We report the shear modulus, elastic constant C13, elastic constant C44 and elastic constant C11 of 16 crystals of space group P3m1. The values were obtained from PET-MAD-S 1.6 calculations in UPET.

| crystal | shear modulus (GPa) | C13 (GPa) | C44 (GPa) | C11 (GPa) |
|---|---|---|---|---|
| TiNb2MoN4 | 182 | 137.99 | 198.89 | 456.9 |
| HfTi4NbC6 | 180 | 134.51 | 189.64 | 484.8 |
| ScAlN2 | 67 | 131.81 | 69.89 | 266.6 |
| ZrHf2C2N | 164 | 129.24 | 179.35 | 441.5 |
| ScAl5N6 | 89 | 104.87 | 62.44 | 340.5 |
| Y5GaN6 | 52 | 68.95 | 101.90 | 169.8 |
| Y3ScIn4B4N12 | 50 | 53.56 | 45.57 | 204.8 |
| GePb3C2 | 27 | 39.52 | 25.25 | 96.9 |
| Al2AsP | 44 | 32.30 | 35.85 | 139.5 |
| Zn4Te2SeS | 28 | 31.37 | 24.57 | 92.6 |
| Zn3HgTe2Se2 | 21 | 30.62 | 18.31 | 75.2 |
| In2SbP | 23 | 30.45 | 19.41 | 82.8 |
| Mg2Zn2TeSe3 | 20 | 29.30 | 15.81 | 76.3 |
| Zn5CdTe5S | 22 | 27.95 | 18.23 | 76.8 |
| Ga5InAs2N4 | 17 | 26.47 | 1.13 | 171.4 |
| LiCuBrCl | 10 | 26.20 | 7.67 | 54.0 |

The shear modulus mostly increases with the elastic constant C44, so a higher elastic constant C44 usually means a higher shear modulus. Y5GaN6 and ScAl5N6 run against this tendency. Y5GaN6 has the higher elastic constant C44 of the two (101.90 GPa against 62.44 GPa), yet its shear modulus is lower (52 GPa against 89 GPa). The mean shear modulus is 124 GPa among the 3 crystals that contain carbon and 48 GPa among the others.

Calculations of this kind do not show whether all of these crystals can be made. Some of them exist only on paper.